Calculated mean nearest-neighbour distance and density of crystals with the rock-salt structure that contain arsenic

For 10 crystals with the rock-salt structure that contain arsenic, we collect here the mean nearest-neighbour distance and density as calculated with SevenNet-0 using SevenNet. Only the mean atomic mass is not computed here. It is fixed by the formula of each crystal.

| crystal | mean nearest-neighbour distance (Å) | density (g/cm³) | mean atomic mass (u) |
|---|---|---|---|
| ErAs | 2.887 | 8.361 | 121.09 |
| TbAs | 2.928 | 7.733 | 116.93 |
| GdAs | 2.948 | 7.523 | 116.09 |
| LaAs | 3.090 | 6.018 | 106.92 |
| SnAs | 2.914 | 6.496 | 96.82 |
| ZrAs | 2.740 | 6.702 | 83.07 |
| YAs | 2.922 | 5.452 | 81.91 |
| GaAs | 2.679 | 6.250 | 72.32 |
| ScAs | 2.747 | 4.803 | 59.94 |
| AlAs | 2.648 | 4.556 | 50.95 |

At one end of the range sits LaAs, with a mean nearest-neighbour distance of 3.090 Å. At the other end is AlAs, with 2.648 Å. Looking down the table, the crystals with a higher mean atomic mass mostly show a larger mean nearest-neighbour distance as well.

Not every crystal follows this pattern. Compare ErAs and LaAs, whose mean atomic mass values are 121.09 u and 106.92 u, respectively. Although the mean atomic mass of ErAs is higher, its mean nearest-neighbour distance (2.887 Å) is smaller than that of LaAs (3.090 Å). Down the group, the mean nearest-neighbour distance increases step by step: ScAs 2.747 Å, YAs 2.922 Å, LaAs 3.090 Å.